### Table of transverse speed of sound, bulk modulus and Poisson's ratio for crystals that contain oxygen

The transverse speed of sound, bulk modulus and Poisson's ratio in this table belong to 13 crystals that contain oxygen and result from calculations with SevenNet-0 in SevenNet.

```
crystal     structure  transverse speed of sound (km/s)  bulk modulus (GPa)  Poisson's ratio
Mg2TiGeO6          R3                               4.2              161.35            0.296
ZrSiGeSnO8         Pm                               4.2              212.00            0.298
Ti2TaVO8           P1                               3.7              181.54            0.315
MgZnGe2O6          R3                               3.5              163.95            0.323
Hf2SiGeO8         I-4                               3.4              226.32            0.323
Ti2MnNi3O8       R-3m                               3.3              148.89            0.340
ScZn3InO6         R3m                               2.9              138.10            0.355
ZrTiZn2O6          R3                               2.8               92.43            0.308
Zn3In2GeO8         Cm                               2.8              144.55            0.353
ZrSeO          P4/nmm                               2.8              147.47            0.344
YV2InO8           I-4                               2.7              137.44            0.377
LiFeSnO4        I-4m2                               2.7              110.22            0.354
Rb2PbSeSO6       R-3m                               1.4               26.91            0.343
```

YV2InO8 has the highest Poisson's ratio in the table, 0.377, and Mg2TiGeO6 has the lowest, 0.296. You can see a tendency for the Poisson's ratio to be lower where the transverse speed of sound is higher. Compare ScZn3InO6 and Rb2PbSeSO6: the transverse speed of sound is 2.9 km/s for ScZn3InO6 and 1.4 km/s for Rb2PbSeSO6, while the Poisson's ratio is 0.355 and 0.343. So ScZn3InO6 has the higher transverse speed of sound but a higher Poisson's ratio. Split the table into the 3 crystals that contain indium and the rest. The mean Poisson's ratio is 0.362 in the first group and 0.324 in the second.